# Table of lattice parameter a and maximum zone-centre phonon frequency without LO shift for crystals of space group I-4m2 that contain silver

This table holds 6 crystals of space group I-4m2 that contain silver. Each row gives the lattice parameter a and maximum zone-centre phonon frequency without LO shift, calculated with SevenNet-0 in SevenNet 0.13.0.

```
crystal    a (Å)  max. phonon at Γ, no LO shift (cm⁻¹)
LiCuAgS2   3.689                                462.65
YAgSO      5.220                                385.89
LuAgSO     5.127                                377.45
TiAl2Ag    3.906                                284.20
SrMnAgAs2  4.241                                163.93
InAgAu2    4.194                                116.04
```

At the top of the lattice parameter a scale stands YAgSO, with 5.220 Å. At the bottom stands LiCuAgS2, with 3.689 Å. The lattice parameter a neither rises nor falls in any clear way with the maximum zone-centre phonon frequency without LO shift here.